For this exercise I calculated the minimum direct gaps of 7 crystals of two elements with WC, running Elk, and collected the results in the table below. Before these calculations, I relaxed the crystal structures with a different method, PBE+D3(BJ). The formula alone fixes the mean atomic mass, so this column does not depend on the calculations.

| crystal | structure | mean atomic mass (u) | minimum direct gap (eV) |
|---|---|---|---|
| BeCl2 | CdI2 type | 26.64 | 6.18 |
| MgCl2 | R-3m | 31.74 | 5.46 |
| HfS2 | P6_3mc | 80.87 | 1.78 |
| HfS2 | CdI2 type | 80.87 | 1.70 |
| InS | C2/m | 73.44 | 1.33 |
| SnS2 | P6_3mc | 60.94 | 1.33 |
| HfSe2 | CdI2 type | 112.14 | 1.29 |

No crystal in the table has a minimum direct gap above that of BeCl2 (6.18 eV) or below that of HfSe2 (1.29 eV). As a rule, where the minimum direct gap is larger, the mean atomic mass is lower. Among the exceptions I count HfS2 (P6_3mc) and SnS2. Here the crystal with the larger minimum direct gap, HfS2 (P6_3mc) (1.78 eV against 1.33 eV), has the higher mean atomic mass (80.87 u against 60.94 u). Among the 4 crystals that contain sulfur, the minimum direct gap averages 1.54 eV. The remaining crystals average 4.31 eV.